The table lists the maximum zone-centre phonon frequency without LO shift and longitudinal speed of sound of 10 crystals of three elements, calculated with PET-OMat-S+D3(BJ) in UPET.

```
crystal   structure  max. phonon at Γ, no LO shift (cm⁻¹)  longitudinal speed of sound (km/s)
GaIn2Sb3      I-4m2                                   201                               3.581
AlInP2        P-4m2                                   419                               5.798
Al3SbAs2       P3m1                                   370                               5.323
TaNbSb2          C2                                   262                               4.723
ScAl5N6        C2/m                                   763                              11.149
Sr6GeO8       Fm-3m                                   472                               5.908
Au3SbS3         R3c                                   352                               2.818
Zn3TeSe2      I-4m2                                   220                               4.054
Cu3SbS3         R3c                                   370                               3.612
Mg4Te3Se      P-43m                                   294                               3.840
```

At 763 cm⁻¹, the maximum zone-centre phonon frequency without LO shift of ScAl5N6 is the highest in the table. At 201 cm⁻¹, that of GaIn2Sb3 is the lowest. On the whole, the longitudinal speed of sound is higher where the maximum zone-centre phonon frequency without LO shift is higher. Au3SbS3 and Zn3TeSe2 are an exception. With 352 cm⁻¹ against 220 cm⁻¹, Au3SbS3 has the higher maximum zone-centre phonon frequency without LO shift, yet its longitudinal speed of sound of 2.818 km/s is lower than the 4.054 km/s of Zn3TeSe2. Mean maximum zone-centre phonon frequency without LO shift: 517 cm⁻¹ for the 3 crystals that contain aluminium, 310 cm⁻¹ for the others.